The following data cover 10 crystals that contain chromium. Their maximum atomic spin moments were calculated with PBE, using VASP 6.6.1. Each structure had first been relaxed with PBEsol. Unlike the other values, the mean atomic mass is fixed by the formula and was not calculated.

```
crystal     structure  max. spin moment of an atom (μB)  mean atomic mass (u)
Cr5Te5S3           Cm                               3.0                    76
LaCrBiO        P4/nmm                               2.8                   104
Cr2AlCuSe6         R3                               2.7                    67
NbCr2AlS6          R3                               2.6                    42
LaCrSbO        P4/nmm                               2.6                    82
TiCrCN           Pmmm                               2.2                    31
CrN         rock salt                               2.1                    33
CrCoSb4          P2/m                               1.9                   100
Ta2NbCrN4        P3m1                               1.4                    70
Cr3Mo3Pb2         R32                               1.1                   107
```

The largest maximum atomic spin moment in the table belongs to Cr5Te5S3, at 3.0 μB, and the smallest to Cr3Mo3Pb2, at 1.1 μB. In this table the maximum atomic spin moment and the mean atomic mass show no clear relation.